Below are the minimum direct gap and formation energy of 19 crystals that contain sulfur. All values come from calculations with PBEsol in GPAW 26.7.0.

```json
[
  {"crystal": "ZnAl2S4 (I-4)", "minimum direct gap (eV)": 3.10, "formation energy (eV/atom)": -1.02},
  {"crystal": "LiGaS2 (I-42d)", "minimum direct gap (eV)": 2.90, "formation energy (eV/atom)": -1.04},
  {"crystal": "Mg3SeS2 (Immm)", "minimum direct gap (eV)": 2.25, "formation energy (eV/atom)": -1.41},
  {"crystal": "GeS2 (P4_12_12)", "minimum direct gap (eV)": 2.16, "formation energy (eV/atom)": -0.29},
  {"crystal": "MgZn4CdS6 (C2)", "minimum direct gap (eV)": 1.98, "formation energy (eV/atom)": -0.89},
  {"crystal": "SiGeSn2Se4S4 (C2)", "minimum direct gap (eV)": 1.66, "formation energy (eV/atom)": -0.36},
  {"crystal": "RbBiS2 (R-3m)", "minimum direct gap (eV)": 1.65, "formation energy (eV/atom)": -0.82},
  {"crystal": "CdPbSeS (P3m1)", "minimum direct gap (eV)": 1.47, "formation energy (eV/atom)": -0.42},
  {"crystal": "BaZrS3 (P3m1)", "minimum direct gap (eV)": 1.46, "formation energy (eV/atom)": -1.67},
  {"crystal": "Zn6Cd2SeS7 (P3m1)", "minimum direct gap (eV)": 1.27, "formation energy (eV/atom)": -0.74},
  {"crystal": "Be2HgSeS2 (Imm2)", "minimum direct gap (eV)": 1.20, "formation energy (eV/atom)": -0.70},
  {"crystal": "Sn2Se3S (C2)", "minimum direct gap (eV)": 1.14, "formation energy (eV/atom)": -0.28},
  {"crystal": "ScInCu2S4 (P222_1)", "minimum direct gap (eV)": 0.91, "formation energy (eV/atom)": -0.85},
  {"crystal": "Y2MoGeS8 (I-4m2)", "minimum direct gap (eV)": 0.76, "formation energy (eV/atom)": -1.03},
  {"crystal": "ZrSnS4 (Pc)", "minimum direct gap (eV)": 0.72, "formation energy (eV/atom)": -0.90},
  {"crystal": "Cd4HgS5 (Imm2)", "minimum direct gap (eV)": 0.65, "formation energy (eV/atom)": -0.56},
  {"crystal": "Zn3HgSeS3 (Pm)", "minimum direct gap (eV)": 0.63, "formation energy (eV/atom)": -0.61},
  {"crystal": "MgSnSeS (R3m)", "minimum direct gap (eV)": 0.56, "formation energy (eV/atom)": -0.85},
  {"crystal": "HfTiS4 (P-4m2)", "minimum direct gap (eV)": 0.30, "formation energy (eV/atom)": -1.19}
]
```

The highest formation energy in the table belongs to Sn2Se3S (−0.28 eV/atom), the lowest to BaZrS3 (−1.67 eV/atom). For these crystals, knowing the minimum direct gap says little about the formation energy.